Table of defect formation energy and maximum gap near the Fermi level: oxygen vacancies

For this sheet I ran r2SCAN calculations in the unnamed plane-wave code on 8 oxygen vacancies. The table gives the resulting defect formation energy and maximum gap near the Fermi level.

| crystal | crystal structure | defect | defect formation energy (eV) | max. gap near the Fermi level (eV) |
|---|---|---|---|---|
| W4S3O5 | – | O vacancy (site 3 of 4), sheet, cell of 35 atoms | 4.5 | 0.960 |
| MgCo2O4 | spinel | O vacancy, cell of 27 atoms | 4.5 | 1.460 |
| NbVO5 | Cm | O vacancy (next to 1 Nb and 2 V), cell of 27 atoms | 2.4 | 1.620 |
| Mg2Zn5O7 | R3m | O vacancy (site 3 of 7), cell of 41 atoms | 4.1 | 1.735 |
| MgZn2O3 | Pmm2 | O vacancy (site 2 of 4), cell of 23 atoms | 4.6 | 1.907 |
| MgZnO2 | Cm | O vacancy (site 5 of 8), cell of 31 atoms | 5.2 | 1.962 |
| Si3SnO8 | C2/m | O vacancy (next to 2 Si and 1 Sn), cell of 47 atoms | 5.1 | 3.901 |
| Al2O3 | C2/m | O vacancy (site 2 of 3), cell of 59 atoms | 6.8 | 4.194 |

The defect formation energy is highest for the O vacancy in Al2O3, with 6.8 eV, and lowest for the O vacancy in NbVO5, with 2.4 eV. Crystals with a larger maximum gap near the Fermi level mostly have a higher defect formation energy as well. I note an exception in the O vacancy in NbVO5 and the O vacancy in W4S3O5: the O vacancy in NbVO5 has the larger maximum gap near the Fermi level (1.620 eV, against 0.960 eV for the O vacancy in W4S3O5), while its defect formation energy of 2.4 eV is lower than the 4.5 eV of the O vacancy in W4S3O5.

The defect energies are for neutral defects, with atoms exchanged with the pure elements.